Calculated maximum gap near the Fermi level and maximum atomic spin moment of point defects in crystals that contain oxygen

What follows is a set of 13 point defects in crystals that contain oxygen, with the maximum gap near the Fermi level and maximum atomic spin moment of each worked out by calculation with RPBE in SIESTA. Before any of these values were calculated, the structures were relaxed using PBE.

\begin{tabular}{lrrrr}
\hline
crystal & crystal structure & defect & max. gap near the Fermi level (eV) & max. spin moment of an atom (μB) \\
\hline
Mg5CdO6 & C2/m & Mg vacancy (site 2 of 3), cell of 35 atoms & 2.91 & 0.2 \\
LaYAl2O6 & Imm2 & Pb-doped, cell of 40 atoms & 1.87 & 0.3 \\
BaBe3O4 & P-62c & Be vacancy (4-fold site), cell of 63 atoms & 4.60 & 0.4 \\
AlInO3 & R32 & In vacancy, cell of 39 atoms & 2.11 & 0.5 \\
SrHfO3 & I4/mcm & Bi-doped, cell of 40 atoms & 2.87 & 0.6 \\
ZrO2 & Ccce & 25\% N, −3.6\% biaxial strain in the (110) plane & 2.00 & 0.6 \\
NaSbO3 & Fd-3m & Sb vacancy, cell of 39 atoms & 0.65 & 0.7 \\
Ba2LaTaO6 & R-3 & 16.7\% N & 2.04 & 0.8 \\
LaFe2BiO6 & R3 & Co-doped, cell of 30 atoms & 0.25 & 3.7 \\
BiFeO3 & R3c & O interstitial, cell of 31 atoms & 1.05 & 3.7 \\
HfZnFe2O6 & R3 & N-doped, cell of 40 atoms & 0.49 & 3.9 \\
V2Mn2O7 & C2/m & V vacancy, cell of 32 atoms & 0.65 & 4.5 \\
MgZnO2 & P3m1 & Mn-doped, cell of 36 atoms & 0.58 & 4.5 \\
\hline
\end{tabular}

The maximum gap near the Fermi level spans the range from 0.25 eV for Co-doped LaFe2BiO6 to 4.60 eV for the Be vacancy in BaBe3O4. A larger maximum atomic spin moment tends to go with a smaller maximum gap near the Fermi level in this table. One pair that breaks the pattern is Bi-doped SrHfO3 and Pb-doped LaYAl2O6. Although Bi-doped SrHfO3 has a larger maximum atomic spin moment (0.6 μB, compared with 0.3 μB for Pb-doped LaYAl2O6), its maximum gap near the Fermi level is larger (2.87 eV, compared with 1.87 eV). The V vacancy in V2Mn2O7 and Co-doped LaFe2BiO6 break the pattern too: the V vacancy in V2Mn2O7 has the larger maximum atomic spin moment (4.5 μB against 3.7 μB), yet its maximum gap near the Fermi level, at 0.65 eV, is larger than that of Co-doped LaFe2BiO6 (0.25 eV). Averaged over the 3 crystals that contain iron, the maximum gap near the Fermi level is 0.60 eV. For the others, it is 2.03 eV.